Listed here are 10 point defects in crystals that contain nitrogen, each with its distance to the site's neighbours and change in volume per atom as calculated in VASP at the r2SCAN level.

```
crystal   crystal structure                      defect  mean distance to neighbours (Å)  change in volume (%)
YN                rock salt                      25% Zr                             2.40                -5.421
Zr2N               P4_2/mnm  Hf-doped, cell of 24 atoms                             2.23                -0.352
TaNbN2                   Cm  Hf-doped, cell of 24 atoms                             2.26                 0.491
GaInN2                  R3m   C-doped, cell of 28 atoms                             2.08                 0.662
InN                wurtzite                     12.5% O                             2.23                 1.355
Y3Sc4N7                 R3m  Pb-doped, cell of 42 atoms                             2.43                 1.438
TaN                 WC type  Bi-doped, cell of 36 atoms                             2.43                 2.214
BaSi6N8O               Imm2   V-doped, cell of 32 atoms                             1.82                 2.230
Ga5InN6                P3m1  Pb-doped, cell of 36 atoms                             2.28                 3.209
TaNbCN                  P-6                     16.7% P                             2.37                 3.584
```

The distance to the site's neighbours does not follow the change in volume per atom in any recognisable pattern across this set. Bi-doped TaN and V-doped BaSi6N8O match closely in change in volume per atom (2.214 % versus 2.230 %) but are well apart in distance to the site's neighbours, where Bi-doped TaN has 2.43 Å and V-doped BaSi6N8O has 1.82 Å. Looking at the change in volume per atom, the values span from -5.421 % for YN with 25% Zr to 3.584 % for TaNbCN with 16.7% P.